**Crystals that contain selenium, density, volume per atom and band gap**

Below are the density, volume per atom and band gap of 11 crystals that contain selenium. All values were calculated with r2SCAN+D3(BJ), using VASP 6.6.1.

| crystal | structure | density (g/cm³) | volume per atom (Å³) | band gap (eV) |
|---|---|---|---|---|
| GeSn3Se4S4 | P1 | 4.186 | 28.852 | 1.86 |
| SrMgSe2 | P4/mmm | 4.327 | 25.892 | 1.60 |
| SeI | Aea2 | 4.909 | 34.820 | 1.23 |
| W2SeS3 | P2_1/m | 8.052 | 18.657 | 1.07 |
| In2SeS | P-3m1 | 5.048 | 28.014 | 1.06 |
| Ga7InTe3Se5 | P3m1 | 5.260 | 27.238 | 0.62 |
| PtSe | R-3m | 11.609 | 19.600 | 0.00 |
| Bi3Se4 | R-3m | 7.692 | 29.076 | 0.00 |
| Hg8Te6SeS | Amm2 | 7.822 | 32.925 | 0.00 |
| HfWSe3S | P3m1 | 7.979 | 21.898 | 0.00 |
| Pt2Se3S | Pm | 8.925 | 20.439 | 0.00 |

A larger band gap generally goes with a lower density. Compare W2SeS3 with Bi3Se4: the band gap is 1.07 eV and 0.00 eV, so W2SeS3 has the larger band gap. The density of W2SeS3 (8.052 g/cm³) is nevertheless higher than that of Bi3Se4 (7.692 g/cm³).